The following table gives calculated values for 18 films with (11-20) faces. The mean nearest-neighbour distance, electron affinity and ionisation energy were computed with r2SCAN, and all runs were performed with VASP.

| crystal | crystal structure | film | mean nearest-neighbour distance (Å) | electron affinity (eV) | ionisation energy (eV) |
|---|---|---|---|---|---|
| Mg3Bi2(11-20) | P-3m1 | 4.7 Å | 2.8940 | 3.37 | 4.700 |
| MgSe(11-20) | wurtzite | 8.4 Å | 2.5106 | 3.07 | 6.596 |
| Li2S(11-20) | P6_3/mmc | 5.8 Å | 2.2966 | 1.68 | 5.243 |
| Cd2HgTe2Se(11-20) | P3m1 | 9.0 Å | 2.6983 | 4.20 | 5.539 |
| InSb(11-20) | wurtzite | 9.2 Å | 2.8156 | 3.70 | 4.989 |
| Na2PdC2(11-20) | P-3m1 | 4.5 Å | 1.8709 | 1.75 | 3.253 |
| In2AsP(11-20) | P3m1 | 4.2 Å | 2.5149 | 3.49 | 5.671 |
| GaAlP2(11-20) | P3m1 | 3.8 Å | 2.2814 | 3.71 | 6.099 |
| ZnCdO2(11-20) | R3m | 5.1 Å | 1.9506 | 4.42 | 5.738 |
| AlGa4P5(11-20) | R3m | 3.8 Å | 2.2779 | 3.67 | 5.927 |
| AlGa2Sb2As(11-20) | P3m1 | 6.4 Å | 2.5508 | 4.70 | 5.087 |
| Sn2Pb3Se4S(11-20) | R3m | 6.4 Å | 2.6899 | 3.86 | 4.507 |
| Zn2CdSe3(11-20) | P3m1 | 6.1 Å | 2.4400 | 3.75 | 5.936 |
| ScAlN2(11-20) | P3m1 | 5.0 Å | 1.8894 | 2.27 | 4.358 |
| AlP(11-20) | wurtzite | 11.6 Å | 2.3317 | 3.79 | 6.021 |
| AlSb(11-20) | wurtzite | 4.4 Å | 2.6182 | 3.78 | 5.547 |
| ZnHgSe2(11-20) | P3m1 | 6.2 Å | 2.4618 | 4.12 | 5.943 |
| CdPbTeSe(11-20) | R3m | 4.3 Å | 2.6995 | 3.32 | 5.324 |

The largest mean nearest-neighbour distance in the table belongs to Mg3Bi2(11-20) (2.8940 Å), the smallest to Na2PdC2(11-20) (1.8709 Å). The values of mean nearest-neighbour distance and electron affinity do not appear to be related in any systematic way here. An almost identical mean nearest-neighbour distance, 2.2966 Å for Li2S(11-20) and 2.2779 Å for AlGa4P5(11-20), does not lead to a similar electron affinity. The values are 1.68 eV and 3.67 eV.